Computed formation energy, mean nearest-neighbour distance and density for a set of crystals that contain tungsten

The table lists the formation energy, mean nearest-neighbour distance and density of 10 crystals that contain tungsten, which I calculated with PBE+D3(BJ) in VASP.

```
crystal            formation energy (eV/atom)  mean nearest-neighbour distance (Å)  density (g/cm³)
VWMo2S8 (Pm)                            -0.83                               2.3830            5.519
TaWSn2S8 (P3m1)                         -0.57                               2.5168            5.965
VWS4 (Cm)                               -0.96                               2.3537            6.026
WMo3TeS7 (Pm)                           -0.75                               2.4321            6.155
W3SnSeS7 (P3m1)                         -0.64                               2.4620            7.191
WMoTeS3 (Imm2)                          -0.73                               2.4548            7.248
WPCl (P-6m2)                             0.01                               2.5037            8.185
NbW2MoSe8 (Pmm2)                        -0.66                               2.5399            8.191
WMoSe4 (Cc)                             -0.62                               2.5309            8.328
NbWTe2Se2 (P-6m2)                       -0.43                               2.6692            8.499
```

Of all entries, NbWTe2Se2 shows the highest density, at 8.499 g/cm³, while the lowest density belongs to VWMo2S8, at 5.519 g/cm³. In general, where the mean nearest-neighbour distance is larger, the density tends to be higher too. TaWSn2S8 and WMoTeS3 go against this. TaWSn2S8 has the larger mean nearest-neighbour distance of the two (2.5168 Å against 2.4548 Å), but its density of 5.965 g/cm³ is lower than the 7.248 g/cm³ of WMoTeS3. The mean density is 6.351 g/cm³ for the 6 crystals that contain sulfur and 8.301 g/cm³ for the remaining ones.